I used CP2K with PBE to calculate the minimum direct gaps of 11 crystals that contain sulfur. The table collects the results. For the structures I relied on a prior relaxation with r2SCAN. I did not calculate the mean atomic mass. It follows directly from the formula of each crystal.

| crystal | structure | minimum direct gap (eV) | mean atomic mass (u) |
|---|---|---|---|
| ZnS | zinc blende | 2.1 | 49 |
| Ca3Zn2CdSe3S3 | P31m | 1.6 | 58 |
| ZnCdHgS3 | Cm | 0.7 | 79 |
| GeSnSeS3 | Ima2 | 0.3 | 61 |
| MgCdS2 | R-3m | 1.5 | 50 |
| KNiPS4 | P4_2/mnm | 0.9 | 37 |
| Pb2SeS | C2/m | 0.3 | 131 |
| TaNbS5 | P1 | 0.5 | 62 |
| Si2GeSnS8 | P3 | 1.1 | 42 |
| SiGeSnS6 | Cc | 1.9 | 46 |
| MgCdHg3S5 | Imm2 | 0.4 | 90 |

- I split the table into the 3 crystals that contain zinc and the others. The mean minimum direct gap is 1.5 eV for the first group and 0.9 eV for the second.
- Where the mean atomic mass is higher, the minimum direct gap tends to be smaller.
- One deviation concerns ZnS and KNiPS4: with 49 u against 37 u, ZnS has the higher mean atomic mass, yet its minimum direct gap, 2.1 eV, is larger than the 0.9 eV of KNiPS4.
- Compared with Si2GeSnS8, Ca3Zn2CdSe3S3 is also out of line. Its mean atomic mass is higher (58 u against 42 u), whereas its minimum direct gap is larger (1.6 eV against 1.1 eV).